Here we look at 13 single layers. For each of them the table gives the band gap, mean nearest-neighbour distance and in-plane Young's modulus, calculated with LDA in CP2K.

```
crystal  band gap (eV)  mean nearest-neighbour distance (Å)  in-plane Young's modulus (N/m)
TiTeSe             0.0                               2.5801                              56
TlGeTe             0.0                               2.6675                              62
Si                 0.0                               2.2226                              74
Ge                 0.0                               2.2905                              60
NiO                0.0                               1.8517                             109
ZrTiS6             0.5                               2.2789                              94
SnSe2              0.7                               2.6870                              67
ZnHgI4             1.1                               2.8417                              26
ZnSnS2             1.3                               2.4004                              62
YTeCl              1.5                               2.8319                              39
AlSe               1.5                               2.4343                              33
SbTeCl             1.6                               2.8736                              34
ZnHgBr4            2.1                               2.6255                              27
```

Crystals with a larger band gap tend to have a lower in-plane Young's modulus. The tendency is not without exceptions. Compare SnSe2 with TiTeSe: the band gap of SnSe2, 0.7 eV, is larger than the 0.0 eV of TiTeSe, and yet the in-plane Young's modulus of SnSe2, 67 N/m, is higher than that of TiTeSe, 56 N/m. Among the crystals, 3 contain zinc. Their mean band gap is 1.5 eV, against 0.6 eV for the other crystals.